The table below gives Young's modulus, elastic constant C11 and lattice parameter a for 13 crystals with the rock-salt structure, calculated with PET-OMAD-S using UPET.

\begin{tabular}{lrrr}
\hline
crystal & Young's modulus (GPa) & C11 (GPa) & a (Å) \\
\hline
TiN & 417.1 & 594.8 & 4.203 \\
NbC & 343.7 & 535.1 & 4.452 \\
CuSe & 65.4 & 195.2 & 5.043 \\
SrO & 138.4 & 173.5 & 5.124 \\
ZrP & 155.5 & 332.3 & 5.233 \\
AlAs & 81.9 & 186.9 & 5.242 \\
ScP & 150.1 & 239.3 & 5.246 \\
CdSe & 78.9 & 123.9 & 5.630 \\
AgBr & 26.5 & 74.3 & 5.676 \\
LaS & 80.3 & 200.1 & 5.824 \\
PbS & 65.4 & 136.2 & 5.905 \\
TlCl & 16.8 & 49.9 & 6.331 \\
LaTe & 41.7 & 164.4 & 6.390 \\
\hline
\end{tabular}

As a rule, the elastic constant C11 is higher where the Young's modulus is higher. This is a tendency, not a strict law. Compare SrO with CuSe. Although SrO has the higher Young's modulus (138.4 GPa, against 65.4 GPa), its elastic constant C11 of 173.5 GPa is lower than the 195.2 GPa of CuSe. The highest elastic constant C11 here is that of TiN, 594.8 GPa, and the lowest is that of TlCl, 49.9 GPa.